Data: substitution energy and maximum gap near the Fermi level of 10 cadmium-doped crystals, each value calculated in GPAW 26.7.0 with r2SCAN.

| crystal | crystal structure | defect | substitution energy (eV) | max. gap near the Fermi level (eV) |
|---|---|---|---|---|
| ZnCu2SiSe4 | Pmn2_1 | Cd-doped, cell of 32 atoms | 0.195 | 0.88 |
| ZnS | wurtzite | Cd-doped, cell of 36 atoms | 0.528 | 2.68 |
| Al2GaInSb4 | Amm2 | Cd-doped, cell of 32 atoms | 0.564 | 0.69 |
| Li2Mg2BiAs | P-4m2 | Cd-doped, cell of 24 atoms | 0.771 | 0.87 |
| GaAgSe2 | I-42d | Cd-doped, cell of 40 atoms | 0.962 | 0.80 |
| AlGa3SbAs3 | Amm2 | Cd-doped, cell of 32 atoms | 1.082 | 0.66 |
| RbLi2H3 | P-3m1 | Cd-doped, cell of 24 atoms | 2.091 | 2.17 |
| InAlN2 | P3m1 | Cd-doped, cell of 36 atoms | 4.757 | 1.37 |
| AlIn3N4 | P-43m | Cd-doped, cell of 32 atoms | 5.120 | 0.53 |
| Al2InN3 | P3m1 | Cd-doped, cell of 36 atoms | 5.176 | 0.93 |

Sorting by the maximum gap near the Fermi level does not give any clear pattern in the substitution energy. The highest substitution energy belongs to Cd-doped Al2InN3 (5.176 eV), the lowest substitution energy to Cd-doped ZnCu2SiSe4 (0.195 eV). Defect energies are for neutral defects, with atoms exchanged with the pure elements.